This table holds calculated minimum direct gap and interlayer binding energy for 13 sheets that contain antimony. The method was PBE+D3(BJ), run in GPAW.

<table>
<tr><th>crystal</th><th>form</th><th>minimum direct gap (eV)</th><th>binding energy of the two layers (J/m²)</th></tr>
<tr><td>Sb2Te2Se</td><td>turned 180°, Se over Sb</td><td>0.5</td><td>0.4264</td></tr>
<tr><td>Sb2TeSe2</td><td>turned 180°, Se over Sb</td><td>0.5</td><td>0.4118</td></tr>
<tr><td>Sb2Se3</td><td>parallel, Se over a deeper Se</td><td>0.3</td><td>0.4095</td></tr>
<tr><td>BiSbTe2S</td><td>turned 180°, Te over S</td><td>0.6</td><td>0.4091</td></tr>
<tr><td>BiSbSe3</td><td>parallel, Se over a deeper Se</td><td>0.4</td><td>0.4027</td></tr>
<tr><td>Sb2Te3</td><td>parallel, Te over Sb</td><td>0.5</td><td>0.3930</td></tr>
<tr><td>BiSbTeSe2</td><td>turned 180°, Se over Sb</td><td>0.6</td><td>0.3886</td></tr>
<tr><td>BiSbTe2Se</td><td>parallel, Te over Sb</td><td>0.6</td><td>0.3836</td></tr>
<tr><td>NbSbC2</td><td>turned 180°, Sb over C</td><td>1.4</td><td>0.3775</td></tr>
<tr><td>ScSbTe2Se</td><td>parallel, Se over Te</td><td>0.6</td><td>0.2501</td></tr>
<tr><td>SbAsTeSe2</td><td>turned 180°, Se over Se</td><td>0.5</td><td>0.2369</td></tr>
<tr><td>BiSbTe3</td><td>turned 180°, Te over Te</td><td>0.8</td><td>0.2296</td></tr>
<tr><td>GaSbSe2S</td><td>parallel, Se over S</td><td>1.1</td><td>0.2249</td></tr>
</table>

Crystals with a larger minimum direct gap tend to have a lower interlayer binding energy. The rule is not strict. Compare BiSbTe2S and SbAsTeSe2. BiSbTe2S has the larger minimum direct gap, 0.6 eV against 0.5 eV. But its interlayer binding energy, 0.4091 J/m², is higher than the 0.2369 J/m² of SbAsTeSe2. Of all the crystals here, Sb2Te2Se has the highest interlayer binding energy: 0.4264 J/m². At the other end sits GaSbSe2S, with 0.2249 J/m².